**Computed values for crystals of space group P-6m2 that contain selenium: density and lattice parameter a**

Calculations with rev-vdW-DF2, performed in VASP 6.6.1, provide the density and lattice parameter a of 9 crystals of space group P-6m2 that contain selenium, which are shown in the table. The column for mean atomic mass comes from the chemical formula alone and not from the calculations.

| crystal | density (g/cm³) | mean atomic mass (u) | a (Å) |
|---|---|---|---|
| NbSe2 | 6.44 | 83.6 | 3.45 |
| Re2SeS3 | 8.42 | 91.3 | 3.17 |
| TaMo3Se8 | 7.29 | 91.7 | 3.34 |
| NbReSe4 | 7.85 | 99.2 | 3.41 |
| TiWTe2Se2 | 7.61 | 107.5 | 3.51 |
| TaPt2MoSe8 | 8.46 | 108.2 | 3.45 |
| TaMoTe2Se2 | 8.13 | 115.0 | 3.46 |
| CdPbSe2 | 5.69 | 119.4 | 4.32 |
| HfWTe2Se2 | 8.58 | 129.2 | 3.59 |

In general, the mean atomic mass is higher where the lattice parameter a is larger, with some exceptions. Not every pair follows this rule. With 3.45 Å against 3.34 Å, NbSe2 has a larger lattice parameter a than TaMo3Se8, but its mean atomic mass is lower: 83.6 u compared with 91.7 u. Of all the entries, Re2SeS3 shows the smallest lattice parameter a and CdPbSe2 the largest, with values of 3.17 Å and 4.32 Å respectively. Little separates NbSe2 and TaMoTe2Se2 in lattice parameter a (3.45 Å and 3.46 Å), but their mean atomic mass clearly differs, at 83.6 u and 115.0 u respectively.